Using r2SCANh in VASP 6.6.1, we calculated the band gaps of 13 crystals that contain barium, and the results are listed below. Structure relaxation was done separately, with PBEsol, ahead of the calculations reported here. The mean atomic mass is not a calculated result. It follows directly from the formula.

| crystal | mean atomic mass (u) | band gap (eV) |
|---|---|---|
| BaSe (rock salt) | 108.2 | 2.8 |
| BaTeO3 (P2_1/m) | 62.6 | 3.6 |
| Ba2ZrSnO6 (P4/mmm) | 58.1 | 4.0 |
| BaSrTiPbO6 (Cm) | 57.6 | 2.9 |
| Ba4ZrTiSn2O12 (I4/mmm) | 55.9 | 3.7 |
| Ba2TiSnO6 (Fm-3m) | 53.7 | 4.3 |
| BaTi2PbO6 (P4mm) | 53.6 | 3.0 |
| BaMg2P2 (P-3m1) | 49.6 | 2.0 |
| BaTiO3 (Amm2) | 46.6 | 3.4 |
| BaSrTi2O6 (Amm2) | 41.7 | 3.1 |
| BaSrTi2O6 (I4mm) | 41.7 | 3.1 |
| BaSrTi2O6 (Pm) | 41.7 | 3.2 |
| BaCaTi2O6 (P4mm) | 36.9 | 3.0 |

At the top end of the band gap range sits Ba2TiSnO6 with 4.3 eV, and at the bottom end sits BaMg2P2 with 2.0 eV. No clear pattern connects band gap with mean atomic mass across the table.